For each of 8 point defects in crystals that contain nitrogen, the table gives maximum gap near the Fermi level, change in volume per atom and distance to the site's neighbours. The values come from calculations with PBEsol, carried out in VASP.

```
crystal,crystal structure,defect,max. gap near the Fermi level (eV),change in volume (%),mean distance to neighbours (Å)
Sr2IN,R-3m,"C-doped, cell of 28 atoms",0.93,1.383,2.7264
GaInN2,P3m1,"P-doped, cell of 36 atoms",0.21,3.221,2.2823
ZnSiN2,P3m1,"S-doped, +3.6% biaxial strain in the (0001) plane, cell of 36 atoms",0.37,1.380,2.1009
InAlN2,Cm,6.25% O,0.89,0.594,2.0932
Ga2InN3,Cmc2_1,"Mg-doped, cell of 24 atoms",1.14,-1.611,2.0845
Si2GeN4,I-42d,"Ga-doped, cell of 28 atoms",3.12,2.116,1.8996
ScAl3N4,P3m1,"Si-doped, cell of 32 atoms",3.10,-0.695,1.8000
BN,wurtzite,"Si-doped, cell of 48 atoms",4.54,2.259,1.7059
```

Across the table, the change in volume per atom ranges from -1.611 % for Mg-doped Ga2InN3 to 3.221 % for P-doped GaInN2. The data give no consistent trend of change in volume per atom with distance to the site's neighbours. For InAlN2 with 6.25% O and Mg-doped Ga2InN3, the distance to the site's neighbours is 2.0932 Å and 2.0845 Å respectively, nearly the same, whereas the change in volume per atom is 0.594 % and -1.611 %.